# Computed shear modulus, density and elastic constant C44 across crystals of two elements

Below are 7 crystals of two elements with their shear modulus, density and elastic constant C44, each calculated in MACE using MACE-MPA-0+D3(BJ).

```
crystal	structure	shear modulus (GPa)	density (g/cm³)	C44 (GPa)
NbAs	I4_1md	107.0	8.23	104.06
NbN	I4_1md	179.2	8.23	179.38
AgH	wurtzite	26.7	8.26	26.09
ZnSe	P4/nmm	15.5	5.28	15.53
RbF	rock salt	13.5	3.87	9.13
GaN	wurtzite	100.3	6.09	81.74
SnS2	CdI2 type	26.0	4.56	13.37
```

- Crystals with a higher elastic constant C44 tend to have a higher density as well.
- Not every pair follows the rule. The elastic constant C44 of NbAs is higher than that of AgH, 104.06 GPa against 26.09 GPa, yet its density, 8.23 g/cm³, is lower than that of AgH, 8.26 g/cm³.
- The density ranges from 3.87 g/cm³ for RbF to 8.26 g/cm³ for AgH.